**Mean nearest-neighbour distance and surface energy computed for films that contain aluminium**

Calculated mean nearest-neighbour distance and surface energy of 8 films that contain aluminium (PET-MAD-S 1.6, UPET).

| crystal | crystal structure | film | mean nearest-neighbour distance (Å) | surface energy (J/m²) |
|---|---|---|---|---|
| AlGa2SbAs2(11-20) | P3m1 | 8.2 Å | 2.4706 | 0.64 |
| MgAl4(10-11) | R-3m | 10.1 Å | 2.7428 | 0.94 |
| ZnAl4Pd(11-20) | R-3m | 4.2 Å | 2.4944 | 1.30 |
| Al3Cu2(010) | C2/m | 8.7 Å | 2.5097 | 1.28 |
| AlGa2P3(11-20) | P3m1 | 3.8 Å | 2.2871 | 0.75 |
| LiAl2Rh(110) | Heusler | 10.6 Å | 2.5361 | 1.39 |
| Al2Pt(100) | I4/mcm | 6.1 Å | 2.4894 | 1.65 |
| SrAl2GaSi(11-20) | P-3m1 | 4.2 Å | 2.6311 | 0.84 |

These entries show no clear dependence of the surface energy on the mean nearest-neighbour distance.